To get a feel for how such data can be read, we start from a table of 7 crystals of space group Amm2. Their density of states near the Fermi level and maximum atomic spin moment were calculated with PBE in VASP.

| crystal | DOS within 0.2 eV of the Fermi level (states/eV per atom) | max. spin moment of an atom (μB) |
|---|---|---|
| Co9Pd | 0.9 | 1.723 |
| MnFeNi5Pd | 0.7 | 3.452 |
| Ga2FeAg | 0.6 | 2.391 |
| FeCoP | 0.5 | 1.974 |
| VMoO5 | 0.4 | 0.516 |
| Zn2CdNiO4 | 0.3 | 1.558 |
| IrWO5 | 0.3 | 0.000 |

There is a clear trend between the density of states near the Fermi level and the maximum atomic spin moment. On the whole, the crystals with a higher density of states near the Fermi level also show a larger maximum atomic spin moment. We should not expect the rule to hold for every pair. For Co9Pd and Ga2FeAg, the density of states near the Fermi level values are 0.9 states/eV per atom and 0.6 states/eV per atom, so Co9Pd has the higher one, but the maximum atomic spin moment values are 1.723 μB and 2.391 μB, and the maximum atomic spin moment of Co9Pd is smaller. Of all the crystals listed, MnFeNi5Pd has the largest maximum atomic spin moment (3.452 μB) and IrWO5 the smallest (0.000 μB).